**Calculated substitution energy and maximum gap near the Fermi level of point defects in crystals that contain phosphorus**

Listed here are 7 point defects in crystals that contain phosphorus together with their substitution energy and maximum gap near the Fermi level. The calculations used PBEsol as implemented in Quantum ESPRESSO.

| crystal | crystal structure | defect | substitution energy (eV) | max. gap near the Fermi level (eV) |
|---|---|---|---|---|
| Ga4In3P7 | Cm | Al-doped, cell of 28 atoms | -0.78 | 1.2 |
| Al3Ga3Sb2P4 | Pmm2 | As-doped, cell of 24 atoms | -0.50 | 0.7 |
| AlGa2InP4 | P-4m2 | N-doped, cell of 32 atoms | 0.27 | 0.7 |
| Al2GaP3 | Imm2 | As-doped, cell of 30 atoms | 0.27 | 1.4 |
| PtP2 | Pa-3 | Ni-doped, cell of 24 atoms | 1.16 | 0.5 |
| GaP | zinc blende | Te-doped, cell of 32 atoms | 1.53 | 1.2 |
| AlGa2P3 | P6_3mc | Si-doped, cell of 36 atoms | 2.33 | 1.0 |

The maximum gap near the Fermi level and the substitution energy of these crystals vary independently, as far as the table shows. At the top of the range in substitution energy stands Si-doped AlGa2P3 with 2.33 eV. At the bottom stands Al-doped Ga4In3P7 with -0.78 eV.

Defect energies here are for neutral defects, with atoms exchanged with the pure elements.